## Calculated minimum direct gaps of crystals that contain magnesium

Below are 11 crystals that contain magnesium with their minimum direct gaps, calculated with PBE0 using VASP. The geometries used here had been relaxed with PBEsol first. No calculation was needed for the mean atomic mass. It is fixed by each formula.

```
crystal             minimum direct gap (eV)  mean atomic mass (u)
MgHgTe2 (P6_3mc)                      1.657                120.02
MgTe (wurtzite)                       3.955                 75.95
Mg2Zn2TeSe3 (R3m)                     2.182                 67.99
MgSc4CdSe8 (F-43m)                    2.370                 67.74
Mg4Te2SeS (Amm2)                      3.347                 57.93
MgSe (rock salt)                      4.309                 51.64
MgFePbH6 (F-43m)                      3.221                 32.60
MgS (rock salt)                       5.665                 28.18
BaMgFeH6 (F-43m)                      4.180                 24.84
MgTiO3 (R-3)                          6.039                 24.03
MgO (rock salt)                       7.142                 20.15
```

Crystals with a higher mean atomic mass tend to have a smaller minimum direct gap. MgTe and MgSc4CdSe8 are an exception. MgTe has a higher mean atomic mass than MgSc4CdSe8 (75.95 u and 67.74 u), but a larger minimum direct gap (3.955 eV and 2.370 eV). In the table, 4 crystals contain tellurium. Their mean minimum direct gap is 2.785 eV, compared with 4.704 eV for the rest.